The table lists longitudinal speed of sound, lattice parameter c and band gap for 10 crystals of space group R-3c, calculated with PBE in VASP.

```
crystal	longitudinal speed of sound (km/s)	c (Å)	band gap (eV)
Sr3CaPtO6	5.35	11.6117	2.3
MgOsO3	5.90	12.8857	0.0
TaCuO3	5.91	14.3274	0.7
LaGaO3	6.11	13.4636	3.3
LaAlO3	6.44	13.1867	4.0
Y2O3	6.61	15.1876	4.5
NbCuO3	6.79	14.3893	0.3
GaBO3	8.10	14.4307	3.8
AlBO3	10.48	13.9047	5.8
Al2O3	10.50	13.1195	5.9
```

On the whole, the band gap is larger where the longitudinal speed of sound is higher. NbCuO3 is an exception: its longitudinal speed of sound is higher than that of LaGaO3 (6.79 km/s against 6.11 km/s), yet its band gap is smaller (0.3 eV against 3.3 eV). Averaged over the 3 crystals that contain aluminium, the longitudinal speed of sound is 9.14 km/s. Over the others it is 6.40 km/s.